# Calculated formation energy and lattice parameter a of crystals of space group I4/mmm that contain sulfur

The table lists the formation energy and lattice parameter a of 7 crystals of space group I4/mmm that contain sulfur, calculated with r2SCAN+rVV10 in the unnamed plane-wave code. The values of mean atomic mass were taken from the formulas and were not part of the computed results.

```
crystal     formation energy (eV/atom)   a (Å)  mean atomic mass (u)
Ge3TeS2                         −0.086  3.9698                 68.27
Cd3TeS2                         −0.594  4.0214                 88.16
Ti2CS2                          −0.964  4.0502                 34.37
Cd2Sn2PbS5                      −0.639  4.0546                 82.97
Hg3TeS2                         −0.091  4.0682                132.25
Sn3TeS2                         −0.354  4.2494                 91.31
Pb3TeS2                         −0.591  4.3607                135.55
```

The lattice parameter a was largest for Pb3TeS2 (4.3607 Å) and smallest for Ge3TeS2 (3.9698 Å). A tendency was seen for the mean atomic mass to be higher in crystals with a larger lattice parameter a.

The trend was broken by Ti2CS2 and Ge3TeS2: although the lattice parameter a was larger for Ti2CS2 (4.0502 Å) than for Ge3TeS2 (3.9698 Å), the mean atomic mass of Ti2CS2 was lower, at 34.37 u against 68.27 u. The lattice parameter a rose steadily down the group, as shown by the series Ge3TeS2 3.9698 Å, Sn3TeS2 4.2494 Å, Pb3TeS2 4.3607 Å.